**Calculated distance to the site's neighbours and gap between filled and empty levels of gold-doped crystals**

Calculated distance to the site's neighbours and gap between filled and empty levels are given for 8 gold-doped crystals. The calculations used rev-vdW-DF2 and were run in VASP 6.6.1.

```
crystal   crystal structure                      defect  mean distance to neighbours (Å)  gap between filled and empty levels (eV)
AgNO2                  Imm2  Au-doped, cell of 32 atoms                            2.273                                     1.058
HgS                  P3_221  Au-doped, cell of 24 atoms                            2.370                                     0.000
SiSn2S4              P2_1/c  Au-doped, cell of 28 atoms                            2.477                                     0.033
HgPbS2                  R3m  Au-doped, cell of 28 atoms                            2.509                                     0.000
MgZnCl4               P-4m2  Au-doped, cell of 24 atoms                            2.530                                     0.046
PdPtSe4              P2_1/c  Au-doped, cell of 24 atoms                            2.596                                     0.000
GeSb2Te4                R3m  Au-doped, cell of 28 atoms                            2.812                                     0.000
SnCl2                  Pnma  Au-doped, cell of 24 atoms                            2.908                                     0.343
```

Sorting the crystals by distance to the site's neighbours gives no systematic ordering of the gap between filled and empty levels.